## Table: work function, density of states near the Fermi level and surface energy of films with (100) faces

Below are work function, density of states near the Fermi level and surface energy of 14 films with (100) faces. All values come from PBEsol calculations run in VASP.

```
crystal         crystal structure    film  work function (eV)  DOS within 0.2 eV of the Fermi level (states/eV per atom)  surface energy (J/m²)
WSnO4(100)                   Cmmm   6.8 Å               5.169                                                       0.23                   1.00
Mn2SiGe(100)                 P2_1   9.1 Å               4.351                                                       0.63                   1.87
FeNi(100)                    C2/m   4.1 Å               4.962                                                       1.19                   2.31
FeCoB2(100)                 I-4m2   5.8 Å               5.031                                                       0.70                   3.57
HfWO4(100)                   Cmmm  13.5 Å               4.750                                                       0.36                   0.95
TaNbC2(100)                  C2/m   6.3 Å               4.157                                                       0.43                   3.52
Fe3Co2Ni(100)                Cmmm   7.6 Å               4.860                                                       0.96                   2.61
Zr4ZnPt(100)                 C2/m  10.9 Å               3.914                                                       1.18                   2.17
KMnCoAs2(100)               I-4m2   7.6 Å               3.792                                                       0.40                   0.99
CoB(100)                     Pnma   7.6 Å               4.433                                                       0.66                   3.51
Mn2PtRuP2(100)             Pmn2_1   7.3 Å               4.874                                                       0.70                   1.71
Ge2SnPb(100)               Pmn2_1   6.6 Å               4.687                                                       0.39                   0.63
CaCo2Si2(100)              I4/mmm   7.7 Å               4.142                                                       0.61                   2.00
V2Al5(100)                 P4/mbm  13.4 Å               4.231                                                       0.87                   2.14
```

The work function spans 3.792 eV (KMnCoAs2(100)) to 5.169 eV (WSnO4(100)). In this set, the work function does not follow the surface energy in any clear way. Crystals that contain iron, 3 in all, show a mean work function of 4.951 eV. For the others the mean is 4.409 eV. WSnO4(100) (surface energy 1.00 J/m², work function 5.169 eV) and KMnCoAs2(100) (surface energy 0.99 J/m², work function 3.792 eV) match in surface energy but not in work function.